Results: density of states near the Fermi level and work function of films with (010) faces that contain silicon

The table below lists the density of states near the Fermi level and work function of 10 films with (010) faces that contain silicon, as calculated with PBE in VASP 6.6.1. The crystal structures used here had previously been relaxed with PBEsol.

| crystal | crystal structure | film | DOS within 0.2 eV of the Fermi level (states/eV per atom) | work function (eV) |
|---|---|---|---|---|
| TiSi(010) | Pnma | 5.4 Å | 0.60 | 4.085 |
| MoSi2C3(010) | Imm2 | 9.6 Å | 0.35 | 5.165 |
| Ti2NiPtSi2(010) | P2_1/m | 7.4 Å | 0.85 | 4.540 |
| HfNiSiGe(010) | P2_1/m | 5.5 Å | 0.71 | 4.371 |
| TiSiGe(010) | C2/c | 12.5 Å | 0.51 | 4.507 |
| NiPdSi2(010) | Pmn2_1 | 10.7 Å | 0.34 | 4.710 |
| ZrTiSi4(010) | Amm2 | 3.6 Å | 0.98 | 4.337 |
| NiPtSi2(010) | Pmc2_1 | 17.4 Å | 0.43 | 4.679 |
| NbWSi2Ge2(010) | Cm | 9.8 Å | 0.51 | 4.518 |
| ZrTiSi2(010) | P2_1/m | 3.7 Å | 0.72 | 3.994 |

In general, the density of states near the Fermi level is lower where the work function is larger. This does not hold for Ti2NiPtSi2(010) compared with TiSi(010). With a larger work function, 4.540 eV versus 4.085 eV, Ti2NiPtSi2(010) nonetheless has a higher density of states near the Fermi level, 0.85 states/eV per atom versus 0.60 states/eV per atom. Of the crystals listed, MoSi2C3(010) has the largest work function, 5.165 eV, and ZrTiSi2(010) has the smallest work function, 3.994 eV.